Calculated maximum atomic spin moment and substitution energy of point defects in crystals that contain iron

For 12 point defects in crystals that contain iron, the maximum atomic spin moment and substitution energy were calculated with PBEsol using GPAW, and the results are given below.

<table>
<tr><th>crystal</th><th>crystal structure</th><th>defect</th><th>max. spin moment of an atom (μB)</th><th>substitution energy (eV)</th></tr>
<tr><td>VAl2Fe4W</td><td>P4/mmm</td><td>Zn-doped, cell of 32 atoms</td><td>0.8</td><td>1.356</td></tr>
<tr><td>LiFeAs</td><td>P4/nmm</td><td>Ni-doped, cell of 24 atoms</td><td>1.2</td><td>0.974</td></tr>
<tr><td>RbFe2As2</td><td>I4/mmm</td><td>Sr-doped, cell of 25 atoms</td><td>1.5</td><td>-0.924</td></tr>
<tr><td>KFe2As2</td><td>I4/mmm</td><td>Pt-doped, cell of 25 atoms</td><td>1.6</td><td>-0.607</td></tr>
<tr><td>ZrFe2</td><td>I4_1/amd</td><td>Sc-doped, −1.5% biaxial strain in the (001) plane, cell of 24 atoms</td><td>1.7</td><td>-0.044</td></tr>
<tr><td>AlFe3</td><td>Fm-3m</td><td>Zn-doped, cell of 32 atoms</td><td>2.3</td><td>1.066</td></tr>
<tr><td>Fe3Sn</td><td>Fm-3m</td><td>Pb-doped, cell of 32 atoms</td><td>2.6</td><td>1.401</td></tr>
<tr><td>FeCo2Si</td><td>Heusler</td><td>Rh-doped, cell of 32 atoms</td><td>2.7</td><td>0.130</td></tr>
<tr><td>Fe9Co7</td><td>Pm-3m</td><td>Mn-doped, cell of 32 atoms</td><td>2.7</td><td>0.492</td></tr>
<tr><td>FeCo</td><td>CsCl type</td><td>Al-doped, cell of 32 atoms</td><td>2.7</td><td>-1.174</td></tr>
<tr><td>InFe3O6</td><td>R3</td><td>Mg-doped, cell of 40 atoms</td><td>3.7</td><td>-2.111</td></tr>
<tr><td>AlFeBi2O6</td><td>R3</td><td>Ru-doped, cell of 40 atoms</td><td>3.9</td><td>1.454</td></tr>
</table>

No clear connection between the substitution energy and the maximum atomic spin moment appears in these data. The largest maximum atomic spin moment in the table belongs to Ru-doped AlFeBi2O6, at 3.9 μB, and the smallest to Zn-doped VAl2Fe4W, at 0.8 μB. Only neutral defects are considered. Atoms removed or added are exchanged with the pure elements.